Density of states near the Fermi level and change in volume per atom of point defects in crystals that contain carbon

This table holds calculated density of states near the Fermi level and change in volume per atom for 11 point defects in crystals that contain carbon. The method is PBEsol, the unnamed program.

```
crystal     crystal structure                      defect  DOS within 0.4 eV of the Fermi level (states/eV per atom)  change in volume (%)
Nb2Si3C5                 P3m1                    8.33% Sb                                                      0.347                   2.0
Ti4C3N                   R-3m   S-doped, cell of 32 atoms                                                      0.231                   3.4
Ta4SiC3              P6_3/mmc                    16.7% As                                                      0.360                   0.2
LaBC                     I4mm  Ba-doped, cell of 24 atoms                                                      0.421                   2.3
Hf3GaC                   Cmcm                    16.7% Mn                                                      0.585                  -5.3
Zr2Mo2SiC3             P6_3mc                    16.7% Al                                                      0.353                   0.5
WMoC2                    Pmm2                      25% Nb                                                      0.266                   1.3
Hf4Nb2CN5                P3m1                      25% Sn                                                      0.273                   5.2
Sc2C                CdI2 type  Zr-doped, cell of 27 atoms                                                      0.835                  -0.4
TaMoCN                  P-6m2   O-doped, cell of 32 atoms                                                      0.486                   0.9
VC                  rock salt                    12.5% Ti                                                      0.498                   1.5
```

As a rule, where the density of states near the Fermi level is higher, the change in volume per atom is smaller. Compare Ba-doped LaBC with WMoC2 with 25% Nb: density of states near the Fermi level 0.421 states/eV per atom against 0.266 states/eV per atom, change in volume per atom 2.3 % against 1.3 %. The density of states near the Fermi level of Ba-doped LaBC is higher, and still its change in volume per atom is larger. The tendency also fails for VC with 12.5% Ti and Ta4SiC3 with 16.7% As: with 0.498 states/eV per atom against 0.360 states/eV per atom, VC with 12.5% Ti has a higher density of states near the Fermi level, while its change in volume per atom of 1.5 % is larger than Ta4SiC3 with 16.7% As's 0.2 %. The density of states near the Fermi level ranges from 0.231 states/eV per atom for S-doped Ti4C3N to 0.835 states/eV per atom for Zr-doped Sc2C.